# Calculated bulk modulus, formation energy and Young's modulus of crystals of space group Cmc2_1

This table contains 8 crystals of space group Cmc2_1. For each, the bulk modulus, formation energy and Young's modulus were calculated with PET-OMat-S in UPET 0.3.1.

| crystal | bulk modulus (GPa) | formation energy (eV/atom) | Young's modulus (GPa) |
|---|---|---|---|
| Al3As2P | 71 | -0.5263 | 106 |
| Pd3PtSi4 | 151 | -0.5668 | 153 |
| CsKTe3 | 12 | -0.7344 | 14 |
| Ba2PbP2 | 31 | -0.7649 | 36 |
| ZrTi3Si4 | 142 | -0.7873 | 222 |
| Zr2TaCo2Si3 | 172 | -0.7945 | 254 |
| TaNbN2 | 332 | -1.1750 | 543 |
| Sc2AlN3 | 154 | -1.6449 | 180 |

Crystals with a higher bulk modulus tend to have a lower formation energy. Al3As2P and CsKTe3 depart from this tendency. The bulk modulus of Al3As2P is higher (71 GPa against 12 GPa), but its formation energy is higher (-0.5263 eV/atom against -0.7344 eV/atom). The comparison of Pd3PtSi4 with Ba2PbP2 gives a further exception. Although the bulk modulus of Pd3PtSi4 is higher (151 GPa against 31 GPa), its formation energy is higher than that of Ba2PbP2 (-0.5668 eV/atom against -0.7649 eV/atom). A similar bulk modulus does not imply a similar formation energy: Pd3PtSi4 has 151 GPa and -0.5668 eV/atom, Sc2AlN3 has 154 GPa and -1.6449 eV/atom. Al3As2P shows the highest formation energy in the table, -0.5263 eV/atom. The lowest formation energy, -1.6449 eV/atom, belongs to Sc2AlN3.